The table below lists the elastic constant C12, volume per atom and elastic constant C11 of 16 crystals of space group R3m, calculated with PET-OMat-S in UPET 0.3.1. These results say nothing about whether each crystal can be made, and some of the crystals are known only from calculations.

| crystal | C12 (GPa) | volume per atom (Å³) | C11 (GPa) |
|---|---|---|---|
| Ga3In4Sb6As | 26.86 | 32.74 | 72.3 |
| Al4GaSb5 | 29.90 | 30.19 | 90.7 |
| Zn3HgTe3Se | 27.66 | 29.85 | 68.2 |
| Y2ZnP2Br2 | 41.87 | 28.08 | 61.2 |
| AlIn4As2P3 | 37.05 | 26.46 | 102.1 |
| Al2In3AsP4 | 41.18 | 24.63 | 114.5 |
| SrZnGaPt | 73.24 | 23.21 | 119.0 |
| Si4Ge4SnC | 48.05 | 20.82 | 109.2 |
| HfTiSi | 109.54 | 19.27 | 105.9 |
| CoPt2IrSi8 | 114.63 | 15.26 | 199.9 |
| LaZnFeO4 | 89.02 | 14.13 | 168.7 |
| CoNiMoSi3 | 117.23 | 13.70 | 239.6 |
| Ga3In2N5 | 82.24 | 13.46 | 254.8 |
| CoNi2Pt2 | 153.46 | 13.05 | 371.6 |
| Mo3N2 | 218.57 | 11.29 | 414.8 |
| WSi4C5 | 135.38 | 10.98 | 415.9 |

Crystals with a larger volume per atom tend to have a lower elastic constant C12. The trend does not hold for every pair. CoPt2IrSi8 has the larger volume per atom (15.26 Å³ against 13.46 Å³), yet its elastic constant C12 is higher than that of Ga3In2N5 (114.63 GPa against 82.24 GPa). Of all entries, Mo3N2 has the highest elastic constant C12 (218.57 GPa) and Ga3In4Sb6As the lowest (26.86 GPa).